Here we turn to 9 films that contain tungsten, whose work function and density of states near the Fermi level were calculated with r2SCAN. All calculations were made in GPAW 26.7.0, and the table below sets out the results. The geometry of each crystal comes from an earlier relaxation with PBE, which is a different method from the one used here.

| crystal | crystal structure | film | work function (eV) | DOS within 0.2 eV of the Fermi level (states/eV per atom) |
|---|---|---|---|---|
| TiTa2W3(100) | P2/m | 5.6 Å | 3.84 | 1.169 |
| W2Mo3(100) | C2/m | 12.9 Å | 4.11 | 0.691 |
| WMoC(010) | Pna2_1 | 6.1 Å | 4.25 | 0.666 |
| W4Mo(110) | C2/m | 12.7 Å | 4.44 | 0.656 |
| WMo2N3(11-20) | – | 9 Å, W at the surface | 4.69 | 0.586 |
| WSiGe(001) | Cmcm | 9.3 Å | 4.43 | 0.514 |
| WP2(100) | C2/m | 14.9 Å | 4.72 | 0.404 |
| NbWSi4(010) | – | 12 Å, Si at the surface | 4.37 | 0.375 |
| WMo3Si8(010) | Immm | 7.9 Å | 4.57 | 0.375 |

Among the 3 crystals that contain silicon, the mean density of states near the Fermi level is 0.421 states/eV per atom. The remaining crystals have a mean of 0.695 states/eV per atom. On the whole, the work function is smaller where the density of states near the Fermi level is higher. This is a tendency, not a strict law. Compare WMo2N3(11-20) with NbWSi4(010). The density of states near the Fermi level is 0.586 states/eV per atom for WMo2N3(11-20) and 0.375 states/eV per atom for NbWSi4(010), so that of WMo2N3(11-20) is higher. Even so, the work function of WMo2N3(11-20), 4.69 eV, is larger than that of NbWSi4(010), 4.37 eV.